### Values of elastic constant C33, minimum direct gap, effective hole mass and mean nearest-neighbour distance in a set of crystals of three elements

All entries in the table come from PBE+D3(BJ) calculations in CP2K 2026.2 and give the elastic constant C33, minimum direct gap, effective hole mass and mean nearest-neighbour distance of 10 crystals of three elements.

| crystal | structure | C33 (GPa) | minimum direct gap (eV) | hole mass (mₑ) | mean nearest-neighbour distance (Å) |
|---|---|---|---|---|---|
| InAlN2 | P-4m2 | 219 | 1.1 | 0.343 | 1.982 |
| AlInS3 | P6_3/mmc | 164 | 1.1 | 0.712 | 2.417 |
| Al3AsP2 | P3m1 | 163 | 2.4 | 0.317 | 2.375 |
| RbBiO2 | R-3m | 113 | 1.6 | 1.812 | 2.577 |
| KBiO2 | R-3m | 108 | 1.7 | 2.103 | 2.538 |
| Li3SI | R3 | 56 | 3.7 | 0.707 | 2.486 |
| LaInTe3 | P3m1 | 46 | 0.6 | 0.445 | 2.951 |
| Al2SeS | P-6m2 | 46 | 2.3 | 0.486 | 2.384 |
| Ga2TeSe | P-3m1 | 41 | 0.5 | 0.166 | 2.517 |
| RbPb2I5 | I4/mcm | 22 | 1.9 | 0.930 | 3.286 |

- In most cases, the higher the elastic constant C33, the smaller the mean nearest-neighbour distance.
- Exceptions exist. One is RbBiO2, whose elastic constant C33 of 113 GPa is higher than the 46 GPa of Al2SeS, while its mean nearest-neighbour distance of 2.577 Å is larger than the 2.384 Å of Al2SeS.
- The elastic constant C33 is highest for InAlN2, at 219 GPa, and lowest for RbPb2I5, at 22 GPa.
- Grouping the crystals by whether they contain aluminium gives a mean elastic constant C33 of 148 GPa for the 4 that do and 64 GPa for the others.